A look at crystals that contain gold through their volume per atom and density

None of the numbers in this table were measured. They are the volume per atom and density of 14 crystals that contain gold, computed with SevenNet-0 in SevenNet 0.13.0.

| crystal | volume per atom (Å³) | density (g/cm³) |
|---|---|---|
| TiAuPd (Cmmm) | 16.5 | 11.81 |
| Ba2Au3Sb3O8 (R32) | 17.0 | 8.28 |
| Ta6AuSb (Pm-3) | 18.5 | 15.76 |
| AuSn4 (Ccce) | 26.5 | 8.42 |
| CdAuP3 (C2/m) | 20.5 | 6.53 |
| Li3AuO3 (P4_2/mnm) | 11.1 | 5.68 |
| In2Au3 (P-3m1) | 22.3 | 12.21 |
| NiAu3 (Cu3Au type) | 16.4 | 16.49 |
| YAuGe (P6_3mc) | 21.4 | 9.29 |
| Au5HgSbO6 (P-31c) | 15.4 | 11.66 |
| PrAl2Au2 (P4/nmm) | 20.8 | 9.40 |
| Li2Mg3Au (P-3m1) | 18.4 | 4.27 |
| AlAuSe2 (P6_3/mmc) | 24.0 | 6.60 |
| NiAuSn2 (P-3m1) | 20.3 | 10.07 |

Among these crystals, no consistent link between the volume per atom and the density stands out. To find a crystal's density, one divides the mean atomic mass by the volume per atom. Taking the mass in u and the volume in Å³, the quotient times 1.6605 is the density in g/cm³.

No crystal here exceeds AuSn4 in volume per atom, which reaches 26.5 Å³, and none falls below Li3AuO3, at 11.1 Å³. If we separate the 3 crystals that contain oxygen from the rest, the mean volume per atom comes to 14.5 Å³ for that group and 20.5 Å³ for the others.